Below are 8 iron-doped crystals that contain ruthenium. The maximum atomic spin moment and substitution energy shown for them are PBE results from VASP.

```
crystal     crystal structure                      defect  max. spin moment of an atom (μB)  substitution energy (eV)
AlNiCuRu                F-43m  Fe-doped, cell of 32 atoms                              2.77                     -0.33
AlAgRhRu                F-43m  Fe-doped, cell of 32 atoms                              2.88                     -0.30
NiPd2RuGe2              P-4m2  Fe-doped, cell of 24 atoms                              2.23                     -0.21
Pd3Ru3Re2                C2/m  Fe-doped, cell of 32 atoms                              2.51                      0.01
TiNbRu2               Heusler  Fe-doped, cell of 32 atoms                              1.89                      0.16
Co3RuSi3Ge                 R3  Fe-doped, cell of 32 atoms                              0.69                      0.20
TaRu3              Cu3Au type  Fe-doped, cell of 32 atoms                              2.01                      0.24
Al6Cu2Ru                P-3m1  Fe-doped, cell of 36 atoms                              0.96                      0.82
```

In the table, Fe-doped Al6Cu2Ru has the highest substitution energy. That value is 0.82 eV. At the other end sits Fe-doped AlNiCuRu, with -0.33 eV. Now compare the substitution energy with the maximum atomic spin moment. Crystals whose substitution energy is higher mostly have a smaller maximum atomic spin moment. This is a tendency, not a strict rule. Compare Fe-doped AlAgRhRu with Fe-doped AlNiCuRu. The substitution energy is -0.30 eV for Fe-doped AlAgRhRu and -0.33 eV for Fe-doped AlNiCuRu. The maximum atomic spin moment is 2.88 μB for Fe-doped AlAgRhRu and 2.77 μB for Fe-doped AlNiCuRu. So here the trend breaks, since the maximum atomic spin moment of Fe-doped AlAgRhRu is larger.

Each defect is neutral. The energy is for atoms swapped with the pure elements.